Calculations with LDA in SIESTA 5.4.2 gave the minimum direct gap, surface energy and ionisation energy of 14 films with (100) faces, which are listed in the table.

| crystal | crystal structure | film | minimum direct gap (eV) | surface energy (J/m²) | ionisation energy (eV) |
|---|---|---|---|---|---|
| Cd3Br4F2(100) | I4/mmm | 11.9 Å | 1.790 | 0.26 | 6.90 |
| GaInTe5(100) | I-4 | 7.9 Å | 0.968 | 0.36 | 5.24 |
| Cd2TeSe(100) | Pmn2_1 | 4.5 Å | 2.102 | 0.37 | 5.76 |
| Pb2SeS(100) | P4/nmm | 6.4 Å | 0.932 | 0.67 | 4.60 |
| GaInTeS(100) | Pmn2_1 | 6.1 Å | 0.281 | 0.67 | 5.05 |
| Ga2O3(100) | C2/m | 6.0 Å | 2.280 | 0.84 | 7.39 |
| BaZnAsF(100) | P4/nmm | 4.2 Å | 1.177 | 0.87 | 3.83 |
| ZnSiO3(100) | C2/m | 5.9 Å | 3.198 | 0.96 | 7.39 |
| SnO2(100) | I4_1/amd | 4.0 Å | 1.593 | 1.07 | 7.53 |
| GeO2(100) | rutile | 6.7 Å | 2.231 | 1.36 | 8.57 |
| SnSiO4(100) | P-42_1m | 8.9 Å | 1.825 | 1.40 | 7.79 |
| Sr2TiSnO6(100) | I4/m | 8.3 Å | 2.398 | 1.46 | 6.25 |
| HfO2(100) | P4_2/nmc | 7.1 Å | 3.697 | 1.52 | 5.98 |
| ZrHfO4(100) | Pmmn | 5.3 Å | 2.471 | 2.17 | 4.69 |

The minimum direct gap mostly rose with the surface energy across the table. Against this, BaZnAsF(100) had a higher surface energy than Cd2TeSe(100) (0.87 J/m² and 0.37 J/m²), while its minimum direct gap was smaller (1.177 eV and 2.102 eV).

A further departure was recorded for Pb2SeS(100) relative to Cd3Br4F2(100). Its surface energy was higher (0.67 J/m² against 0.26 J/m²), and its minimum direct gap was nevertheless smaller (0.932 eV against 1.790 eV). Of all entries, ZrHfO4(100) gave the highest surface energy (2.17 J/m²) and Cd3Br4F2(100) the lowest (0.26 J/m²). For the 8 entries that contain oxygen, the mean surface energy came to 1.35 J/m². For the others it came to 0.53 J/m².